Table of surface energy, minimum direct gap and mean nearest-neighbour distance for films with (010) faces

The table lists the surface energy, minimum direct gap and mean nearest-neighbour distance of 7 films with (010) faces, calculated with PBEsol in VASP.

```
crystal           crystal structure    film  surface energy (J/m²)  minimum direct gap (eV)  mean nearest-neighbour distance (Å)
Cd5HgTe3Se3(010)                 Cm  13.4 Å                   0.27                      0.8                               2.6547
Bi3SbTe5Se(010)                  Cm   4.3 Å                   0.29                      1.2                               2.7774
BaSn2PbS4(010)                 C2/m   8.4 Å                   0.30                      1.5                               2.6803
Al2In3SbP4(010)                  Cm   8.2 Å                   0.65                      1.2                               2.4497
LaTaO4(010)                  Cmc2_1  22.0 Å                   0.76                      3.3                               2.0205
AlGa2In2P5(010)                Imm2   6.0 Å                   0.86                      0.6                               2.3977
ScAlN2(010)                    C2/m   7.6 Å                   2.94                      0.8                               2.0154
```

The surface energy ranges from 0.27 J/m² for Cd5HgTe3Se3(010) to 2.94 J/m² for ScAlN2(010). On the whole, the mean nearest-neighbour distance and the surface energy move in opposite directions: where the mean nearest-neighbour distance is larger, the surface energy is mostly lower. The trend does not hold for Bi3SbTe5Se(010) and Cd5HgTe3Se3(010). Although Bi3SbTe5Se(010) has the larger mean nearest-neighbour distance, 2.7774 Å compared with 2.6547 Å, its surface energy of 0.29 J/m² is higher than that of Cd5HgTe3Se3(010), 0.27 J/m². Among the crystals, 3 contain aluminium. Their mean surface energy is 1.48 J/m², while the other crystals have a mean of 0.41 J/m².